**Computed values of bulk modulus, density and Young's modulus for crystals of space group P2/m**

In the table I have put together the bulk modulus, density and Young's modulus of 16 crystals of space group P2/m. I calculated every value myself in UPET at the PET-OMat-S level.

| crystal | bulk modulus (GPa) | density (g/cm³) | Young's modulus (GPa) |
|---|---|---|---|
| Al5Ag | 81 | 4.026 | 55.69 |
| MnMoB8 | 234 | 4.988 | 498.53 |
| Al3CuAg | 84 | 5.075 | 81.42 |
| TiTaAl4 | 120 | 5.809 | 181.18 |
| Al3Ni2Ag | 128 | 6.191 | 134.84 |
| ScAlIn2N4 | 180 | 6.433 | 255.63 |
| NbCrC | 224 | 7.211 | 276.88 |
| PdPtTe2S2 | 46 | 7.509 | 59.62 |
| ZrNb7N8 | 277 | 7.901 | 261.41 |
| MnFe2CoPd2 | 158 | 8.980 | 151.67 |
| HfTiN2 | 253 | 9.825 | 359.86 |
| AgAu3Sn4 | 69 | 10.168 | 51.85 |
| W2Si3Ge | 201 | 10.297 | 354.75 |
| Fe3Ag4Pd3Pt2 | 139 | 11.668 | 131.02 |
| CuAuPd | 146 | 13.379 | 95.09 |
| CoPd2Pt | 170 | 13.408 | 184.40 |

The density ranges from 4.026 g/cm³ for Al5Ag to 13.408 g/cm³ for CoPd2Pt. Comparing the density with the bulk modulus, I did not see a consistent pattern in these crystals. If I only take the 5 crystals that contain aluminium, the mean density is 5.507 g/cm³. The other crystals give a mean of 9.576 g/cm³. AgAu3Sn4 and W2Si3Ge have nearly the same density (10.168 g/cm³ and 10.297 g/cm³), but their bulk moduli are clearly different, at 69 GPa and 201 GPa.